Here we collect 15 single layers and list their electron affinity, band gap and ionisation energy. All values were calculated with LDA, using PySCF 2.15.1. Before these calculations, the structures had been relaxed with rVV10, which is not the method used for the values here.

```
crystal	electron affinity (eV)	band gap (eV)	ionisation energy (eV)
Al2Ge2Se5	5.35	0.2	5.51
SnSb2Te4	3.82	0.6	4.38
GeSnBi4S8	5.77	0.6	6.40
SnBiSbTe4	4.64	0.7	5.33
Sb2Se3	4.74	0.7	5.44
BAs	4.35	0.8	5.13
PtSnSe4	4.81	0.8	5.62
WTe2	3.81	1.0	4.81
Ge2SeS	3.93	1.3	5.25
SnS	3.51	1.5	4.97
WSe2	3.58	1.5	5.11
GeS	3.81	1.6	5.46
AlN	2.61	3.0	5.61
BN	1.66	4.5	6.16
MgCl2	3.20	5.7	8.92
```

Here band gap and electron affinity tend to go in opposite directions: where the band gap is larger, the electron affinity is mostly smaller. PtSnSe4 and SnSb2Te4 run against this: PtSnSe4 has the larger band gap (0.8 eV against 0.6 eV), yet its electron affinity is larger (4.81 eV against 3.82 eV).